For 15 crystals that contain platinum, the Fermi velocity and density of states near the Fermi level were calculated with WC, using Quantum ESPRESSO. The results are collected in the table that follows. The column for mean atomic mass stands apart from the others, since it is obtained from the formula alone.

| crystal | mean Fermi velocity (×10⁵ m/s) | mean atomic mass (u) | DOS within 0.2 eV of the Fermi level (states/eV per atom) |
|---|---|---|---|
| In2Pt (antifluorite) | 11.321 | 141.57 | 0.38 |
| Ga2Pt (antifluorite) | 10.403 | 111.51 | 0.39 |
| Li2InPt (F-43m) | 8.777 | 80.95 | 0.35 |
| CuPt (R-3m) | 7.367 | 129.31 | 0.43 |
| PtTe2 (CdI2 type) | 5.814 | 150.09 | 0.42 |
| PtMo (WC type) | 5.685 | 145.52 | 0.76 |
| PtB (NiAs type) | 5.551 | 102.95 | 0.47 |
| TiPt (CsCl type) | 4.002 | 121.47 | 1.38 |
| CuPt (P4/mmm) | 3.954 | 129.31 | 0.91 |
| Pt3Ir (P4/mmm) | 3.320 | 194.37 | 1.63 |
| NiPtRu2 (P3m1) | 3.283 | 113.98 | 1.27 |
| LiY2Pt (Heusler) | 3.163 | 94.96 | 0.77 |
| NiPt (P4/mmm) | 3.156 | 126.89 | 1.51 |
| Ni2Pt (CdI2 type) | 2.879 | 104.16 | 1.56 |
| CoNiPtRu (Pmmm) | 2.676 | 103.44 | 1.57 |

- Crystals with a higher density of states near the Fermi level tend, on the whole, to have a lower Fermi velocity.
- One departure from the rule concerns TiPt and LiY2Pt. Although TiPt has the higher density of states near the Fermi level (1.38 states/eV per atom, compared with 0.77 states/eV per atom), its Fermi velocity of 4.002 ×10⁵ m/s is higher than the 3.163 ×10⁵ m/s of LiY2Pt.
- The highest density of states near the Fermi level in the table belongs to Pt3Ir (1.63 states/eV per atom), the lowest to Li2InPt (0.35 states/eV per atom).